# Calculated values of band gaps across crystals with the antifluorite structure

We compute the band gaps of 7 crystals with the antifluorite structure with LDA, using Elk 10.4.9, and collect the results in the table below. The geometries stem from an earlier relaxation at the PBE level. We obtain the mean atomic mass from the chemical formula, not from the calculations.

| crystal | band gap (eV) | mean atomic mass (u) |
|---|---|---|
| Li2O | 4.798 | 10 |
| Li2S | 3.174 | 15 |
| Li2Se | 2.815 | 31 |
| Al2Cu | 0.000 | 39 |
| Li2Te | 2.383 | 47 |
| Al2Pt | 0.000 | 83 |
| In2Pt | 0.000 | 142 |

The band gap and the mean atomic mass run in opposite directions: where the band gap is larger, the mean atomic mass is usually lower. One exception is Li2Te: its band gap is larger than that of Al2Cu (2.383 eV against 0.000 eV), yet its mean atomic mass is higher (47 u against 39 u). We split the table into the 4 crystals that contain lithium and the others. Their mean band gap is 3.292 eV and 0.000 eV, respectively. Measured band gaps are usually larger than those that LDA gives.